## Young's modulus and elastic constant C11 of crystals that contain tin

For 9 crystals that contain tin the calculated Young's modulus and elastic constant C11 are given below. The calculations used PET-OMAD-S and were run in UPET. The mean atomic masses were worked out from the formulas alone.

| crystal | structure | Young's modulus (GPa) | mean atomic mass (u) | C11 (GPa) |
|---|---|---|---|---|
| CsRbSnBr6 | F-43m | 16 | 91 | 17.4 |
| HgSnTeSe | P4/mmm | 54 | 131 | 68.9 |
| LuHgSn | half-Heusler | 15 | 165 | 69.4 |
| GeSnTeS | R3m | 59 | 88 | 82.2 |
| Ge7Sn3 | R3m | 71 | 86 | 93.1 |
| Si4Ge5Sn | R3m | 93 | 59 | 124.6 |
| HfCdAu2Sn2 | R3m | 66 | 154 | 132.1 |
| Si3Ge2SnC2 | P3m1 | 143 | 47 | 172.6 |
| Ta3Sn | Pm-3n | 165 | 165 | 319.6 |

There is a tendency for Young's modulus and elastic constant C11 to go up together, with some exceptions. The tendency does not hold for CsRbSnBr6 and LuHgSn. Although CsRbSnBr6 has the higher Young's modulus, 16 GPa compared with 15 GPa, its elastic constant C11 of 17.4 GPa is lower than the 69.4 GPa of LuHgSn. Ta3Sn has the highest Young's modulus here, at 165 GPa, and LuHgSn the lowest, at 15 GPa.